Minimum direct gap, maximum zone-centre phonon frequency without LO shift and density of crystals that contain fluorine

Calculations with PBE in Quantum ESPRESSO give the minimum direct gap, maximum zone-centre phonon frequency without LO shift and density of the 11 crystals that contain fluorine listed here. Mean atomic masses are given for reference. They follow from the chemical formulas and are not results of the calculations.

| crystal | structure | minimum direct gap (eV) | max. phonon at Γ, no LO shift (cm⁻¹) | mean atomic mass (u) | density (g/cm³) |
|---|---|---|---|---|---|
| Cs2IF | R-3m | 3.59 | 128 | 102.9 | 4.098 |
| CdPbF4 | P4/mmm | 3.55 | 352 | 65.9 | 6.965 |
| CsRbF2 | P4/mmm | 5.21 | 157 | 64.1 | 4.056 |
| CaPbF4 | P4/mmm | 4.80 | 352 | 53.9 | 5.625 |
| Rb2HfF6 | P-3m1 | 7.08 | 563 | 51.5 | 4.591 |
| MgHgF4 | Cmmm | 2.29 | 452 | 50.1 | 5.766 |
| Ca3PbF8 | Pm-3m | 5.67 | 378 | 40.0 | 4.439 |
| Li2HfF6 | P-31m | 7.75 | 564 | 34.0 | 4.927 |
| RbAlF4 | P4/mbm | 6.96 | 641 | 31.4 | 3.562 |
| LiAsF6 | R-3 | 4.74 | 642 | 24.5 | 3.099 |
| MgF2 | Imma | 6.47 | 614 | 20.8 | 1.836 |

Of the crystals in the table, LiAsF6 has the highest maximum zone-centre phonon frequency without LO shift at 642 cm⁻¹, and Cs2IF has the lowest, at 128 cm⁻¹. The mean atomic mass and the maximum zone-centre phonon frequency without LO shift broadly move in opposite directions: where the mean atomic mass is higher, the maximum zone-centre phonon frequency without LO shift is mostly lower. The trend does not hold everywhere. Compared with Ca3PbF8, Rb2HfF6 has a higher mean atomic mass (51.5 u against 40.0 u), but its maximum zone-centre phonon frequency without LO shift is higher (563 cm⁻¹ against 378 cm⁻¹). The densities may be slightly too low, since PBE usually gives volumes a little larger than measured.